Table of density of states near the Fermi level, distance to the site's neighbours and change in volume per atom for point defects in crystals that contain selenium

The table listed the density of states near the Fermi level, distance to the site's neighbours and change in volume per atom of 8 point defects in crystals that contain selenium, calculated with PBE+D3(BJ) in VASP.

```
crystal    crystal structure                      defect  DOS within 0.4 eV of the Fermi level (states/eV per atom)  mean distance to neighbours (Å)  change in volume (%)
Pt2TeSe2S                 Pm                      25% Bi                                                        0.3                             2.75                   3.2
TaMoSe2S2               P3m1  Al-doped, cell of 24 atoms                                                        0.6                             2.51                   1.6
HfSnSe4                 P2/m  As-doped, cell of 24 atoms                                                        0.2                             2.67                   0.5
Pt3Te2Se4               P3m1  Nb-doped, cell of 36 atoms                                                        0.3                             2.69                   1.7
MoTeSe                Pmn2_1                      25% As                                                        0.3                             2.54                  -4.1
NbWSe2S2               P-6m2  Br-doped, cell of 24 atoms                                                        0.5                             2.62                   0.2
Hf2Te2SeS               P3m1  La-doped, cell of 36 atoms                                                        0.2                             3.24                   3.2
ZrSnSe2S2               P2/m                     12.5% P                                                        0.2                             2.61                  -1.5
```

The largest distance to the site's neighbours was calculated for La-doped Hf2Te2SeS, at 3.24 Å, and the smallest distance to the site's neighbours for Al-doped TaMoSe2S2, at 2.51 Å. The table showed a tendency for crystals of larger distance to the site's neighbours to have a larger change in volume per atom. An exception was Br-doped NbWSe2S2: its distance to the site's neighbours of 2.62 Å was larger than the 2.51 Å of Al-doped TaMoSe2S2, yet its change in volume per atom, 0.2 %, was smaller than that of Al-doped TaMoSe2S2, 1.6 %.